## Band gap on the k-point mesh and net spin moment per atom of crystals that contain barium

For 10 crystals that contain barium, the band gap on the k-point mesh and net spin moment per atom were calculated with r2SCAN using VASP, and the results are collected below. The crystal structures were relaxed with PBE+U before these calculations. Gaps under 0.1 eV are given as zero. The mean atomic mass in the table is not a calculated result. It follows directly from the formula.

```
crystal                mean atomic mass (u)  gap on the k-point mesh (eV)  net moment per atom (μB)
Ba3CrHgO6 (C2/c)                         69                          0.38                     0.181
Ba3Cr2IrO9 (P6_3/mmc)                    57                          0.56                     0.000
Ba3Fe2WO9 (P6_3mc)                       57                          1.92                     0.000
Ba3CrCoO6 (R-3c)                         56                          1.86                     0.273
Ba2Fe3O5 (P2/m)                          52                          0.82                     0.000
Ba3V2CdO9 (P-3m1)                        51                          1.65                     0.000
BaSrCrO4 (Pna2_1)                        49                          1.38                     0.286
Ba2GaCoF9 (P2_1)                         44                          1.94                     0.231
Ba3Mn3B2O12 (P-62m)                      40                          0.44                     0.450
K2BaCo2F8 (R-3m)                         37                          2.55                     0.462
```

In general, where the net spin moment per atom is larger, the mean atomic mass is lower, with some exceptions. It does not hold for Ba3CrHgO6 and Ba2Fe3O5. Here the crystal with the larger net spin moment per atom, Ba3CrHgO6 (0.181 μB against 0.000 μB), is also the one whose mean atomic mass is higher (69 u against 52 u). Ba3CrCoO6 and Ba3V2CdO9 are a further exception. Ba3CrCoO6 has the larger net spin moment per atom (0.273 μB against 0.000 μB), yet its mean atomic mass is higher (56 u against 51 u). On average, the net spin moment per atom comes to 0.322 μB for the 3 crystals that contain cobalt and to 0.131 μB for the remaining ones.